The minimum optical phonon frequency and density of 10 crystals of space group P4/mmm that contain bromine were computed with PBE. Quantum ESPRESSO 7.5 was used for all runs, and the table shows the results.

\begin{tabular}{lrr}
\hline
crystal & min. optical phonon at Γ (cm⁻¹) & density (g/cm³) \\
\hline
RbGeIBr2 & -90.6 & 3.979 \\
CsTlIBr & -42.9 & 4.566 \\
RbSrIBr2 & -36.6 & 3.281 \\
Cs2HBr & 24.2 & 3.967 \\
CsPbBrCl2 & -28.2 & 4.123 \\
Cs2BrF & -61.1 & 4.515 \\
RbPbIBr2 & -37.5 & 4.207 \\
RbKIBr & 29.2 & 3.061 \\
RbSnIBr2 & -34.1 & 3.768 \\
K2BrCl & 49.4 & 2.287 \\
\hline
\end{tabular}

CsTlIBr has the highest density in the table, 4.566 g/cm³. K2BrCl has the lowest, 2.287 g/cm³. The minimum optical phonon frequency and the density tend to move in opposite directions. A higher minimum optical phonon frequency usually comes with a lower density. Compare CsTlIBr with RbGeIBr2. The minimum optical phonon frequency is -42.9 cm⁻¹ for CsTlIBr and -90.6 cm⁻¹ for RbGeIBr2. The density is 4.566 g/cm³ for CsTlIBr and 3.979 g/cm³ for RbGeIBr2, so it is higher for the crystal with the higher minimum optical phonon frequency. Cs2HBr and RbSrIBr2 form one more exception. The minimum optical phonon frequency is higher for Cs2HBr (24.2 cm⁻¹) than for RbSrIBr2 (-36.6 cm⁻¹). The density, however, is higher for Cs2HBr. It is 3.967 g/cm³, compared with 3.281 g/cm³ for RbSrIBr2. The mean density is 4.293 g/cm³ for the 4 crystals that contain caesium, and 3.430 g/cm³ for the others. Down the group, the density changes direction along the way: RbGeIBr2 3.979 g/cm³, RbSnIBr2 3.768 g/cm³, RbPbIBr2 4.207 g/cm³.

Some phonon frequencies in the table may be negative. These are imaginary frequencies, and they mean the structure is not stable in this form. Calculations of this kind do not tell us whether each crystal can be made. Some of them exist only on paper.